Calculations with PET-OMat-S, carried out in UPET, give the density, elastic constant C11, mean nearest-neighbour distance and elastic constant C13 of the 17 crystals that contain oxygen listed below.

```
crystal,structure,density (g/cm³),C11 (GPa),mean nearest-neighbour distance (Å),C13 (GPa)
ScBO3,R-3c,3.4,323,1.54,98.2
Na2PdO6,R-3,3.9,60,1.71,47.5
GeO2,R32,3.0,50,1.76,39.9
VPbO4,I4_1/amd,6.1,138,1.86,62.6
KV2SbO8,R-3,3.2,59,1.87,-5.4
ReTcO6,P4/mmm,5.9,373,1.88,52.6
Li3NbO4,I-42m,3.1,87,1.93,45.7
TiRuO3,R3c,6.3,171,1.99,218.8
TiFe2BiO6,R3,6.3,239,2.00,94.8
Mn3Au3O8,R32,7.9,94,2.01,111.0
MgRuO3,R-3,5.4,189,2.02,123.2
La2MnCoO6,R-3,6.7,241,2.04,96.2
NaLaVO4,I4mm,5.0,208,2.06,102.5
KNiO2,I-42d,3.5,110,2.08,44.0
Sr2FeOsO6,P4/mmm,6.8,246,2.13,104.4
NaVSO2,P4/mmm,3.3,319,2.15,32.6
Ba3NiP2O,P4/mmm,4.3,58,2.53,16.9
```

- Of all the entries, TiRuO3 reaches the highest elastic constant C13 and KV2SbO8 the lowest elastic constant C13, at 218.8 GPa and -5.4 GPa respectively.
- A tendency can be seen for the density to be higher in crystals whose elastic constant C13 is higher.
- MgRuO3 and La2MnCoO6 run against this tendency: the elastic constant C13 of MgRuO3 is higher (123.2 GPa against 96.2 GPa), yet its density is lower (5.4 g/cm³ against 6.7 g/cm³).
- Further, the density of ScBO3 (3.4 g/cm³) is lower than that of ReTcO6 (5.9 g/cm³), even though ScBO3 has the higher elastic constant C13 of the two, with 98.2 GPa against 52.6 GPa.